# Current results on elastic constant C44, mean nearest-neighbour distance, density of states near the Fermi level and shear modulus for crystals that contain aluminium

I have now computed elastic constant C44, mean nearest-neighbour distance, density of states near the Fermi level and shear modulus for 11 crystals that contain aluminium with r2SCAN, running GPAW, and the results are collected in the following table.

```
crystal               C44 (GPa)  mean nearest-neighbour distance (Å)  DOS within 0.2 eV of the Fermi level (states/eV per atom)  shear modulus (GPa)
AlRu (CsCl type)            135                                2.590                                                      0.772               116.18
ZrAl (P4/mmm)               103                                2.991                                                      0.675                60.71
Al2Ir (antifluorite)         48                                2.538                                                      0.404                44.65
MgAl (P4/mmm)                37                                2.975                                                      0.379                37.09
LiAl2Rh (Heusler)           105                                2.603                                                      0.351                64.19
Al2Cu (I4/mcm)               28                                2.509                                                      0.316                42.64
AlPd (CsCl type)             90                                2.648                                                      0.301                57.82
ZrAlCu2 (Heusler)            69                                2.689                                                      0.296                53.68
LaAl3Ag2 (P6/mmm)            59                                2.807                                                      0.275                54.97
HfAl2 (cubic Laves)         100                                2.781                                                      0.240               105.66
NbAlRu2 (Heusler)           128                                2.668                                                      0.041               133.34
```

Among these results, Al2Cu has the lowest elastic constant C44 (28 GPa) and AlRu the highest elastic constant C44 (135 GPa). On the whole, a higher shear modulus is mostly found in the crystals whose elastic constant C44 is higher. The trend does not hold for AlRu and NbAlRu2. Although the elastic constant C44 of AlRu is higher (135 GPa compared with 128 GPa), its shear modulus of 116.18 GPa is lower than the 133.34 GPa of NbAlRu2.